Calculated distance to the site's neighbours and change in volume per atom of gallium-doped crystals

All entries are calculated values: the distance to the site's neighbours and change in volume per atom of 9 gallium-doped crystals, computed with SevenNet-l3i5 using SevenNet.

| crystal | crystal structure | defect | mean distance to neighbours (Å) | change in volume (%) |
|---|---|---|---|---|
| SiO2 | P3_221 | Ga-doped, cell of 27 atoms | 1.8271 | 3.133 |
| SiC | zinc blende | Ga-doped, cell of 32 atoms | 2.0390 | 1.303 |
| Al4SbP3 | Cm | Ga-doped, cell of 32 atoms | 2.4604 | -0.018 |
| Al2CoO4 | spinel | Ga-doped, cell of 56 atoms | 1.8869 | -0.148 |
| SrMg2FeH8 | P-3m1 | Ga-doped, cell of 36 atoms | 1.7485 | -0.195 |
| In6As5P | P3m1 | Ga-doped, cell of 48 atoms | 2.5176 | -0.881 |
| Ba2HfTiO6 | Fm-3m | Ga-doped, cell of 40 atoms | 2.0887 | -1.011 |
| Si3Sn | P-4m2 | Ga-doped, cell of 32 atoms | 2.4659 | -1.176 |
| Al3In | R-3m | Ga-doped, −1.5% biaxial strain in the (111) plane, cell of 36 atoms | 2.8984 | -1.294 |

With 3.133 %, Ga-doped SiO2 has the largest change in volume per atom of all entries, whereas the change in volume per atom of Ga-doped Al3In, -1.294 %, is the smallest. Change in volume per atom and distance to the site's neighbours are negatively correlated in this set: crystals whose change in volume per atom is larger mostly have a smaller distance to the site's neighbours.

This does not apply to every pair. Ga-doped SiC has a larger change in volume per atom than Ga-doped SrMg2FeH8 (1.303 % and -0.195 %) and nevertheless a larger distance to the site's neighbours (2.0390 Å and 1.7485 Å). Among the entries, 3 crystals contain silicon. Their mean change in volume per atom is 1.087 %, against -0.591 % for the rest of the table.